The values below are calculated, not measured. They give the density, formation energy and volume per atom of 15 crystals that contain lead, from MACE-MPA-0 runs in MACE.

```
crystal	structure	density (g/cm³)	formation energy (eV/atom)	volume per atom (Å³)
CsPbI3	Cmcm	4.9	-1.19	48.88
TiPbS4	Cmmm	4.5	-0.49	23.32
PtRhPb4	Cmme	13.2	-0.11	23.67
Si5Sn2Pb	Cm	4.6	0.21	26.13
AuPbO2	P6_3/mmc	9.6	-0.73	18.93
GaPbBO4	Pnma	6.4	-2.07	12.98
BaSrPb2O6	P4/mmm	7.6	-1.80	16.10
Zn2Pb2Te3Se	Pmmm	7.2	-0.25	29.04
TaAlPb2O6	Pmm2	9.3	-2.35	12.76
LuNbPb2O6	Fm-3m	8.9	-2.40	14.60
Ba4ZrHfPb2O12	I4/mmm	7.5	-2.64	15.76
GePbO2	Cmc2_1	7.4	-1.20	17.59
ZrSiGePbO8	P2	6.6	-2.10	11.11
Ta2PbO6	R3	8.7	-2.72	14.04
SrZr2PbO6	I4mm	6.3	-2.97	15.08
```

As a rule, the volume per atom is larger where the formation energy is higher. The rule does not always hold. Compare ZrSiGePbO8 and SrZr2PbO6: formation energy -2.10 eV/atom and -2.97 eV/atom, volume per atom 11.11 Å³ and 15.08 Å³. Here the crystal with the higher formation energy has the smaller volume per atom, against the trend. CsPbI3 and GePbO2 have nearly the same formation energy: -1.19 eV/atom and -1.20 eV/atom. Their volume per atom differs clearly, 48.88 Å³ against 17.59 Å³.